This table gives effective hole mass and effective electron mass for 7 crystals of three elements. The values are not measured. They were calculated with MVS, using VASP 6.6.1. All structures had first been relaxed with HSE06. The properties were then calculated with another method. The mean atomic mass in the table is not a result of the calculations. It follows directly from the chemical formula.

```
crystal          hole mass (mₑ)  electron mass (mₑ)  mean atomic mass (u)
Be4SO3 (Imma)             0.808               0.547                    15
Be8S7O (Imm2)             0.766               0.635                    20
Al3InP4 (Amm2)            0.371               0.330                    40
Zn2SeS (P-4m2)            0.437               0.194                    60
AlAuS2 (I-42d)            0.998               0.236                    72
Zn2TeSe (P-4m2)           0.354               0.176                    84
AlAuTe2 (I-42d)           0.351               0.160                   120
```

The table shows a tendency for the effective hole mass to increase with the effective electron mass. Some crystals do not fit this tendency. The tendency does not hold for Be8S7O and AlAuS2. For Be8S7O, the effective electron mass is 0.635 mₑ and the effective hole mass is 0.766 mₑ. For AlAuS2, they are 0.236 mₑ and 0.998 mₑ. So Be8S7O has the larger effective electron mass but the smaller effective hole mass.